The table below lists the static permittivity, minimum optical phonon frequency and band gap of 9 crystals that contain calcium, calculated at the r2SCAN level with the unnamed code.

```
crystal               structure  static relative permittivity  min. optical phonon at Γ (cm⁻¹)  band gap (eV)
CaHfF6                    Fm-3m                          5.16                               18           8.25
CsCaF3         cubic perovskite                          8.11                               94           8.05
KCaCO3F                   P-6m2                          7.43                              122           4.97
Ca2MgSe3                     Cc                          6.38                               38           3.50
CaC2                       C2/m                          8.74                               95           2.61
CaAlAsO                  P6_3mc                         11.55                               77           2.54
Ca2CdSe2F2                P-4m2                         12.59                               61           2.49
CaMg2ZnCd2Se6                Cm                          8.26                               32           2.04
SrCa2As2                  P-3m1                         13.07                               98           1.91
```

- Of all entries, CaHfF6 shows the largest band gap, 8.25 eV, and SrCa2As2 the smallest, 1.91 eV.
- Across the table, the band gap generally runs opposite to the static permittivity: where the static permittivity is higher, the band gap is usually smaller.
- This trend does not hold for every pair, however. Of CsCaF3 and Ca2MgSe3, CsCaF3 has the higher static permittivity (8.11 against 6.38), yet its band gap (8.05 eV) is larger than that of Ca2MgSe3 (3.50 eV).
- Although CsCaF3 and CaMg2ZnCd2Se6 have nearly the same static permittivity (8.11 and 8.26), their band gaps differ clearly, at 8.05 eV and 2.04 eV.
- A mean band gap of 5.94 eV is found for the 4 crystals that contain fluorine, against 2.52 eV for the remaining crystals.